Reading a table of fluorine-doped crystals that contain oxygen: distance to the site's neighbours, change in volume per atom and maximum gap near the Fermi level

We begin with a table of 9 fluorine-doped crystals that contain oxygen, giving the distance to the site's neighbours, change in volume per atom and maximum gap near the Fermi level of each as calculated with PBEsol in the unnamed program.

```
crystal  crystal structure                     defect  mean distance to neighbours (Å)  change in volume (%)  max. gap near the Fermi level (eV)
VAg3O4                C2/c  F-doped, cell of 32 atoms                            1.825                 1.202                               0.591
Ga2O3                 C2/m  F-doped, cell of 30 atoms                            2.098                 2.496                               1.913
InBO3                 R-3c  F-doped, cell of 40 atoms                            1.436                 2.609                               2.439
CdHClO              P6_3mc  F-doped, cell of 32 atoms                            1.029                 3.630                               2.150
Si3GeO8               Cmmm  F-doped, cell of 48 atoms                            1.974                 1.825                               3.196
MgZn3O4              P-4m2  F-doped, cell of 32 atoms                            2.158                 1.910                               1.026
La2O3                P-3m1  F-doped, cell of 30 atoms                            2.474                 0.433                               3.794
TaNbO5                  Pm  F-doped, cell of 28 atoms                            2.023                 0.433                               1.909
Sc2O3                 C2/m  F-doped, cell of 30 atoms                            2.236                 0.340                               3.647
```

- The largest distance to the site's neighbours in the table belongs to F-doped La2O3, at 2.474 Å, and the smallest to F-doped CdHClO, at 1.029 Å.
- The change in volume per atom and the distance to the site's neighbours broadly move in opposite directions: the crystals with a larger change in volume per atom are, for the most part, those with a smaller distance to the site's neighbours.
- Compare F-doped Ga2O3 with F-doped VAg3O4: F-doped Ga2O3 has the larger change in volume per atom, 2.496 % as against 1.202 %, and yet its distance to the site's neighbours (2.098 Å) is larger than that of F-doped VAg3O4 (1.825 Å).